Films with (110) faces that contain copper: computed work function, surface energy and mean nearest-neighbour distance

This entry collects work function, surface energy and mean nearest-neighbour distance of 7 films with (110) faces that contain copper, each obtained with PBE in VASP.

| crystal | crystal structure | film | work function (eV) | surface energy (J/m²) | mean nearest-neighbour distance (Å) |
|---|---|---|---|---|---|
| YCu(110) | CsCl type | 7.4 Å | 3.219 | 1.086 | 2.9287 |
| Al2NiCu(110) | P4/mmm | 8.3 Å | 4.696 | 1.268 | 2.4915 |
| ZnCu4(110) | I4/m | 8.2 Å | 4.250 | 1.544 | 2.5044 |
| Zr2CuOs(110) | P4/mmm | 4.6 Å | 3.857 | 1.544 | 2.6547 |
| TiCoCu2(110) | Pmmm | 4.3 Å | 4.460 | 1.645 | 2.4091 |
| ZnNi2Cu(110) | Heusler | 6.1 Å | 4.785 | 1.659 | 2.4451 |
| NiCu(110) | P4/mmm | 3.5 Å | 4.913 | 1.860 | 2.4267 |

In general, the mean nearest-neighbour distance is smaller where the work function is larger. ZnNi2Cu(110) and TiCoCu2(110) go against this tendency: ZnNi2Cu(110) has the larger work function (4.785 eV against 4.460 eV), yet its mean nearest-neighbour distance is larger (2.4451 Å against 2.4091 Å). The 3 crystals that contain nickel have a mean work function of 4.798 eV, the others one of 3.946 eV.